### Results on density, mean nearest-neighbour distance and formation energy for crystals that contain tungsten

The table below lists the density, mean nearest-neighbour distance and formation energy of 6 crystals that contain tungsten, as calculated with LDA in Quantum ESPRESSO 7.5.

| crystal | density (g/cm³) | mean nearest-neighbour distance (Å) | formation energy (eV/atom) |
|---|---|---|---|
| TaW2 (I4/mmm) | 19.10 | 2.726 | -0.12 |
| WMoTe2S2 (P-6m2) | 8.18 | 2.555 | -0.49 |
| WMoTeS3 (P3m1) | 7.49 | 2.444 | -0.80 |
| AlCoW (P3_112) | 11.61 | 2.559 | -0.05 |
| TiWCN (P3m1) | 10.89 | 2.144 | -0.90 |
| Nb2W3Mo2 (C2/m) | 14.03 | 2.717 | -0.07 |

A larger mean nearest-neighbour distance is, for the most part, accompanied by a higher density. This does not hold for WMoTe2S2 and TiWCN. The mean nearest-neighbour distance is 2.555 Å for WMoTe2S2 and 2.144 Å for TiWCN, while the density is 8.18 g/cm³ and 10.89 g/cm³, so the density of WMoTe2S2 is lower. At the upper end of the range, TaW2 reaches a density of 19.10 g/cm³. At the lower end stands WMoTeS3, with 7.49 g/cm³.